The following table holds the elastic constant C44 and lattice parameter a of 9 crystals with the rock-salt structure. Each value was obtained from a PBE calculation in GPAW 26.7.0.

| crystal | C44 (GPa) | a (Å) |
|---|---|---|
| LaAs | 29 | 6.1964 |
| BaO | 36 | 5.6005 |
| LaSb | 18 | 6.5440 |
| KH | 10 | 5.6891 |
| TlBr | 4 | 6.7609 |
| LaBi | 16 | 6.6606 |
| SnO | 18 | 5.1107 |
| LaP | 34 | 6.0538 |
| TiC | 170 | 4.3357 |

Among these crystals, TiC reaches the highest elastic constant C44. The crystal with the lowest elastic constant C44 is TlBr. The elastic constant C44 mostly falls as the lattice parameter a rises. Compare LaSb with KH. The lattice parameter a is 6.5440 Å for LaSb and 5.6891 Å for KH. The elastic constant C44, however, is 18 GPa for LaSb and 10 GPa for KH, so it is higher for LaSb. Down the group, the elastic constant C44 decreases without interruption: LaP 34 GPa, LaAs 29 GPa, LaSb 18 GPa, LaBi 16 GPa.